### Point defects in crystals that contain oxygen, substitution energy, change in volume per atom, maximum atomic spin moment and maximum gap near the Fermi level

The table below lists substitution energy, change in volume per atom, maximum atomic spin moment and maximum gap near the Fermi level for 8 point defects in crystals that contain oxygen, all calculated with PBEsol in the unnamed code.

| crystal | crystal structure | defect | substitution energy (eV) | change in volume (%) | max. spin moment of an atom (μB) | max. gap near the Fermi level (eV) |
|---|---|---|---|---|---|---|
| ScInSi2O7 | C2 | Pb-doped, cell of 44 atoms | 2.22 | 1.38 | 0.148 | 2.4 |
| Sr3Al2O6 | I4/mmm | P-doped, cell of 44 atoms | 7.64 | 4.21 | 0.387 | 0.5 |
| MgSiO3 | Cmcm | B-doped, cell of 60 atoms | 5.07 | 1.01 | 0.324 | 4.5 |
| Al2O3 | R3m | Zn-doped, cell of 35 atoms | 5.38 | 1.01 | 0.102 | 3.9 |
| GeO2 | P4_12_12 | Ag-doped, cell of 24 atoms | 7.51 | 4.17 | 0.188 | 1.7 |
| TiO2 | I4_1/amd | K-doped, cell of 30 atoms | 11.55 | 10.61 | 0.623 | 1.8 |
| Na2MoO4 | spinel | Ta-doped, cell of 56 atoms | 0.62 | 0.62 | 0.179 | 4.3 |
| LaAsO4 | I4_1/a | Sn-doped, cell of 24 atoms | 2.07 | 3.09 | 0.111 | 3.7 |

- The maximum gap near the Fermi level of B-doped MgSiO3 is largest in the table at 4.5 eV, while that of P-doped Sr3Al2O6 is smallest at 0.5 eV.
- Change in volume per atom and maximum gap near the Fermi level tend to move in opposite directions here: where the change in volume per atom is larger, the maximum gap near the Fermi level is mostly smaller.
- Compare B-doped MgSiO3 with Ta-doped Na2MoO4: change in volume per atom is 1.01 % and 0.62 %, maximum gap near the Fermi level is 4.5 eV and 4.3 eV. So B-doped MgSiO3 has the larger change in volume per atom but the larger maximum gap near the Fermi level.

All defects here are neutral. Their energies refer to atoms exchanged with the pure elements.